None of the numbers in this table were measured. They are the minimum direct gap, density and mean nearest-neighbour distance of 10 crystals of two elements, computed with r2SCAN+D4 in VASP. Unlike the other columns, the mean atomic mass requires no calculation of the crystal. The formula alone fixes it.

```
crystal,minimum direct gap (eV),mean atomic mass (u),density (g/cm³),mean nearest-neighbour distance (Å)
LuF3 (P-3m1),8.640,58,7.3,2.18
MgTe (R-3m),2.843,76,3.8,2.78
Na2S (antifluorite),3.173,26,1.9,2.80
BaO (NiAs type),2.920,77,6.3,2.73
CdSb (Pbca),0.580,117,6.7,2.82
BeCl2 (CdI2 type),6.934,27,2.5,2.25
BeBr2 (Ibam),6.190,56,3.5,2.19
BeCl2 (Ibam),7.402,27,2.0,2.03
BeI2 (Ibam),4.660,88,4.1,2.42
LiCl (CsCl type),5.817,21,2.0,2.82
```

Along BeCl2 (Ibam) 2.03 Å, BeBr2 2.19 Å, BeI2 2.42 Å, which differ only in one element taken from successive rows of the same group, the mean nearest-neighbour distance increases throughout. On the whole, the mean nearest-neighbour distance and the minimum direct gap move in opposite directions: where the mean nearest-neighbour distance is larger, the minimum direct gap is usually smaller. The tendency does not hold everywhere. Compared with BaO, LiCl has a larger mean nearest-neighbour distance (2.82 Å against 2.73 Å) but a larger minimum direct gap (5.817 eV against 2.920 eV).